**Table of crystals of three elements with their minimum direct gaps**

Calculations with vdW-DF-cx, run in SIESTA 5.4.2, provide the minimum direct gaps of the 18 crystals of three elements in the table below. We use crystal structures that PBE+D3(BJ) relaxed beforehand. Unlike the other columns, the mean atomic mass comes from the formula alone, not from the calculations.

\begin{tabular}{lrrr}
\hline
crystal & structure & minimum direct gap (eV) & mean atomic mass (u) \\
\hline
AlBN2 & R3 & 2.08 & 16.45 \\
ScBN2 & R3 & 0.59 & 20.95 \\
AlB3P4 & Imm2 & 0.67 & 22.91 \\
NiPS3 & C2/m & 0.57 & 37.17 \\
BSbN2 & R3 & 2.45 & 40.15 \\
AlInS3 & Cm & 1.85 & 47.60 \\
TiPtS4 & P2/m & 0.36 & 61.86 \\
Sn2SeS3 & Pm & 0.79 & 68.76 \\
MoSeS & P-3m1 & 1.60 & 68.99 \\
Sn5Se3S7 & Cm & 0.92 & 70.33 \\
Sn3Se2S4 & Cm & 1.03 & 71.37 \\
Sn4Se3S5 & Pm & 0.91 & 72.67 \\
ZrHf3S8 & C2/m & 0.71 & 73.60 \\
Hf3SeS5 & Cm & 0.79 & 86.08 \\
WSeS & P-3m1 & 1.75 & 98.29 \\
InSbI6 & R3 & 1.61 & 124.75 \\
BiSbI6 & R3 & 2.17 & 136.52 \\
CdPbTe2 & R3m & 0.88 & 143.70 \\
\hline
\end{tabular}

The minimum direct gap does not follow the mean atomic mass in any clear way here. On average, the minimum direct gap is 2.08 eV for the 3 crystals that contain antimony and 1.03 eV for the rest.